Calculated density of states near the Fermi level and distance to the site's neighbours for point defects in crystals that contain tellurium

We calculated the density of states near the Fermi level and distance to the site's neighbours of 12 point defects in crystals that contain tellurium with rVV10. The runs were done in the unnamed code. The table below collects the results.

```
crystal     crystal structure                      defect  DOS within 0.4 eV of the Fermi level (states/eV per atom)  mean distance to neighbours (Å)
SiTe2               CdI2 type  Cu-doped, cell of 27 atoms                                                        0.5                           2.7362
In2Te3                   R-3m  Na-doped, cell of 35 atoms                                                        0.5                           3.1390
V2Mo2Te7Se               P3m1                      25% Fe                                                        0.5                           2.6321
TaW3Te4Se4               P3m1  Br-doped, cell of 36 atoms                                                        0.4                           2.6847
Hf4TaTe4S6              P-3m1   I-doped, cell of 60 atoms                                                        0.4                           2.9670
Ta2W2TeS7                P3m1  Bi-doped, cell of 36 atoms                                                        0.4                           3.1701
ZrPtTeS3                 P3m1  Sb-doped, cell of 24 atoms                                                        0.3                           2.7854
InGe2SbTe5               P3m1   B-doped, cell of 36 atoms                                                        0.3                           2.2259
In3Te4                   R-3m  Se-doped, cell of 28 atoms                                                        0.3                           2.7692
HfTe2               CdI2 type   S-doped, cell of 27 atoms                                                        0.3                           2.5648
Hf5Te3Se7                P3m1  Sn-doped, cell of 45 atoms                                                        0.2                           2.9585
Hf3TaTeSe7               P3m1  Sb-doped, cell of 48 atoms                                                        0.2                           2.8115
```

The distance to the site's neighbours reaches its maximum of 3.1701 Å for Bi-doped Ta2W2TeS7. Its minimum, 2.2259 Å, belongs to B-doped InGe2SbTe5. The density of states near the Fermi level and the distance to the site's neighbours show no clear relation in this table. For the 3 crystals that contain sulfur, the distance to the site's neighbours averages 2.9742 Å. For the others, it averages 2.7247 Å.